Listed below are 6 crystals that contain indium. For each, the band gap and density were obtained by calculation with r2SCAN+D3(BJ) in VASP.

| crystal | structure | band gap (eV) | density (g/cm³) |
|---|---|---|---|
| Al2InB3N6 | P-6m2 | 0.00 | 2.99 |
| In3Te4 | C2/m | 0.00 | 6.52 |
| In2AsN | P-4m2 | 0.00 | 6.27 |
| AlInB6P4N4 | Pm | 0.19 | 3.02 |
| InBAsN | P-6m2 | 0.65 | 4.81 |
| GaInSeS | P-6m2 | 1.23 | 4.82 |

The band gap gives no reliable indication of the density in this set.